**Crystals of space group C222_1 that contain oxygen compared by minimum direct gaps**

For 8 crystals of space group C222_1 that contain oxygen, the minimum direct gaps were calculated with VASP at the r2SCAN level and are given in the table. All structures used here had previously been relaxed with PBEsol. The mean atomic mass is not a result of the calculations. It follows directly from the chemical formula.

```
crystal    minimum direct gap (eV)  mean atomic mass (u)
LaP3O9                        5.83                 28.91
SiGeO4                        4.82                 27.45
NaLiAl2O4                     4.81                 18.49
La3TaO7                       4.22                 64.52
GeO2                          4.17                 34.88
LaAs3O9                       3.61                 39.05
LaSb3O9                       2.16                 49.86
LaN3O9                        0.98                 24.99
```

The values show no clear connection between mean atomic mass and minimum direct gap. For LaN3O9 0.98 eV, LaP3O9 5.83 eV, LaAs3O9 3.61 eV, LaSb3O9 2.16 eV, where only one element changes down its group, the minimum direct gap rises at some steps and falls at others.